## Overview of the calculated formation energy, volume per atom and density of states near the Fermi level of crystals that contain magnesium

The table lists the calculated formation energy, volume per atom and density of states near the Fermi level of 10 crystals that contain magnesium. All values were obtained with r2SCAN+SOC in the unnamed plane-wave code.

```
crystal     structure  formation energy (eV/atom)  volume per atom (Å³)  DOS within 0.2 eV of the Fermi level (states/eV per atom)
Mg2InN           R-3m                       −0.57                  16.9                                                       0.24
Mg2PtSn      P6_3/mmc                       −0.59                  19.4                                                       0.18
MgCuSn   half-Heusler                       −0.19                  19.6                                                       0.34
MgZnSn   half-Heusler                       −0.12                  21.6                                                       0.19
MgAuSn   half-Heusler                       −0.50                  22.1                                                       0.33
MgAgSn   half-Heusler                       −0.15                  22.6                                                       0.35
Y3Mg2Zn         P-3m1                       −0.19                  25.9                                                       1.03
Y3Mg2Al         P-3m1                       −0.26                  26.0                                                       0.87
Y3Mg2Sn         P-3m1                       −0.40                  26.7                                                       0.60
Y3Mg2In         P-3m1                       −0.34                  27.0                                                       0.81
```

Of the crystals listed, Y3Mg2In has the largest volume per atom (27.0 Å³) and Mg2InN the smallest volume per atom (16.9 Å³). Where the density of states near the Fermi level is higher, the volume per atom is mostly larger too. One deviation from the trend is found when Y3Mg2Zn is compared with Y3Mg2Sn: with a higher density of states near the Fermi level (1.03 states/eV per atom against 0.60 states/eV per atom), Y3Mg2Zn nevertheless has a volume per atom that is smaller (25.9 Å³ against 26.7 Å³). The 4 crystals that contain yttrium have a mean volume per atom of 26.4 Å³, whereas the mean for the remaining crystals is 20.4 Å³.